Distance to the site's neighbours and change in volume per atom for a set of point defects in crystals that contain selenium

The table below lists the distance to the site's neighbours and change in volume per atom of 9 point defects in crystals that contain selenium, calculated with rVV10 in the unnamed code.

| crystal | crystal structure | defect | mean distance to neighbours (Å) | change in volume (%) |
|---|---|---|---|---|
| W4Te7Se | Cm | 14.3% Sb | 2.818 | -0.9 |
| GeSb2Se4 | R3m | 14.3% In | 2.796 | 0.4 |
| TiSe5 | Cmcm | 5% Te | 2.757 | 1.3 |
| MoSe2 | P6_3/mmc | 12.5% Au | 2.719 | 2.0 |
| TaSe2 | P6_3/mmc | Nb-doped, cell of 24 atoms | 2.642 | 0.1 |
| Mo2Te3Se | P3m1 | 12.5% Cl | 2.593 | 0.0 |
| Se | P3_121 | 3.7% Ge | 2.574 | -1.6 |
| Mo4Te5Se3 | Cm | 20% As | 2.547 | -4.4 |
| InSe | P-6m2 | 25% Re | 2.462 | -8.5 |

Looking down the columns, the crystals with the larger distance to the site's neighbours usually also have the larger change in volume per atom. W4Te7Se with 14.3% Sb and MoSe2 with 12.5% Au go against this. The distance to the site's neighbours of W4Te7Se with 14.3% Sb is larger (2.818 Å against 2.719 Å), but its change in volume per atom is smaller than that of MoSe2 with 12.5% Au (-0.9 % against 2.0 %). The smallest change in volume per atom belongs to InSe with 25% Re, at -8.5 %. The largest belongs to MoSe2 with 12.5% Au, at 2.0 %.